For 7 crystals that contain arsenic, the mean nearest-neighbour distance, minimum optical phonon frequency and maximum zone-centre phonon frequency without LO shift were calculated with PBEsol, using the unnamed code, and are given in the following table.

```
crystal,mean nearest-neighbour distance (Å),min. optical phonon at Γ (cm⁻¹),"max. phonon at Γ, no LO shift (cm⁻¹)"
Al5Ga3Sb4As4 (Cm),2.5209,38.3,375.28
Cd2GeSnAs4 (I-4),2.5160,40.5,249.37
Al2SbAs (Pmn2_1),2.5068,57.9,359.07
Al4SbAs3 (P-43m),2.4958,78.5,381.67
In2AsN (P3m1),2.2889,47.3,474.43
GaInAsN (P3m1),2.2357,39.5,474.65
Sn2As2O7 (Fd-3m),2.0886,-297.5,742.28
```

The maximum zone-centre phonon frequency without LO shift and the mean nearest-neighbour distance tend to move in opposite directions across the table. The tendency does not hold for Al5Ga3Sb4As4 and Cd2GeSnAs4. With a maximum zone-centre phonon frequency without LO shift of 375.28 cm⁻¹, Al5Ga3Sb4As4 exceeds Cd2GeSnAs4 (249.37 cm⁻¹), but the mean nearest-neighbour distance of Al5Ga3Sb4As4, 2.5209 Å, is larger than that of Cd2GeSnAs4, 2.5160 Å. The maximum zone-centre phonon frequency without LO shift ranges from 249.37 cm⁻¹ for Cd2GeSnAs4 to 742.28 cm⁻¹ for Sn2As2O7.

In the table, negative frequencies denote imaginary modes. Their presence shows that the structure is not stable in the form considered.